For 9 crystals of three elements, the table gives the mean nearest-neighbour distance and density as we calculate them with PBE, using the unnamed code. The mean atomic mass does not come from the calculations: it follows from the formula. Calculated with PBE, volumes tend to exceed measured ones slightly, and densities fall slightly short.

| crystal | mean nearest-neighbour distance (Å) | mean atomic mass (u) | density (g/cm³) |
|---|---|---|---|
| AlAuO2 (R-3m) | 2.1291 | 64.0 | 9.40 |
| Ti3MoS8 (Cmmm) | 2.3693 | 41.3 | 3.52 |
| TaCo2Ni (Pmm2) | 2.4690 | 89.4 | 11.82 |
| Hg2GeSe4 (I-4) | 2.5015 | 112.8 | 6.63 |
| Al7Cu4Ru (Pmmm) | 2.5232 | 45.3 | 4.65 |
| ZnCdSe2 (P-4m2) | 2.5442 | 83.9 | 5.26 |
| VNiPt (Imm2) | 2.6057 | 101.6 | 12.83 |
| Cd4TeSe3 (P-43m) | 2.7149 | 101.8 | 5.40 |
| Au2SnBi (P-6m2) | 2.8778 | 180.4 | 11.84 |

Of all entries, Au2SnBi shows the largest mean nearest-neighbour distance (2.8778 Å) and AlAuO2 the smallest mean nearest-neighbour distance (2.1291 Å). We see mean nearest-neighbour distance and mean atomic mass move together in most rows: a crystal with a larger mean nearest-neighbour distance usually has a higher mean atomic mass. Al7Cu4Ru and TaCo2Ni go against this tendency. The mean nearest-neighbour distance of Al7Cu4Ru is larger (2.5232 Å against 2.4690 Å), yet its mean atomic mass is lower (45.3 u against 89.4 u). A second exception involves ZnCdSe2 and Hg2GeSe4: ZnCdSe2 has the larger mean nearest-neighbour distance (2.5442 Å against 2.5015 Å), yet its mean atomic mass is lower than that of Hg2GeSe4 (83.9 u against 112.8 u). A close match in mean nearest-neighbour distance (2.5015 Å for Hg2GeSe4, 2.5232 Å for Al7Cu4Ru) does not carry over to the mean atomic mass, which is 112.8 u for Hg2GeSe4 and 45.3 u for Al7Cu4Ru.